For 6 crystals of space group I-42m that contain oxygen I ran PBEsol+U calculations in VASP 6.6.1. The table gives the resulting lattice parameter c, mean nearest-neighbour distance and band gap. The mean atomic mass is not computed. I derived it from the formula.

```
crystal    c (Å)  mean nearest-neighbour distance (Å)  band gap (eV)  mean atomic mass (u)
AlCd2AgO4   8.92                                 1.95          0.000                 52.96
Cu2SnO4     6.01                                 1.93          0.000                 44.26
Cu2GeO4     5.92                                 1.82          0.000                 37.67
CaBe3O4     7.08                                 1.74          4.942                 16.39
Cu2SiO4     6.32                                 1.73          1.082                 31.31
Be3CoO4     7.83                                 1.70          3.295                 18.75
```

AlCd2AgO4 has the largest mean nearest-neighbour distance in the table, 1.95 Å. Be3CoO4 has the smallest, 1.70 Å. The mean nearest-neighbour distance and the mean atomic mass tend to rise together in this table. One exception: CaBe3O4 has a larger mean nearest-neighbour distance than Cu2SiO4, 1.74 Å against 1.73 Å, but its mean atomic mass is lower, 16.39 u against 31.31 u.